The table below lists Debye temperature, density and longitudinal speed of sound for 14 crystals of space group Cmcm, all calculated with PET-MAD-S 1.6 in UPET 0.3.1.

```
crystal,elastic Debye temperature (K),density (g/cm³),longitudinal speed of sound (km/s)
TlCdI3,117,6.220,2.236
TlGeI3,127,5.859,2.338
CsLi2Cl3,181,2.599,2.881
CsNaCl2,192,3.066,3.298
Na2AgAs,236,4.182,3.518
LiAgPdH2,266,6.879,3.660
Ca2AuC,233,5.751,3.828
K4SbP2,227,2.446,3.846
BaSO4,267,3.829,4.262
Cd2SnF6,297,6.027,4.720
NaGaF4,446,3.626,5.600
GaWB,498,12.727,5.799
Ti3Ru,406,6.468,5.856
MgZnHF3,510,3.812,6.216
```

For these crystals, the Debye temperature does not follow the density in any consistent way.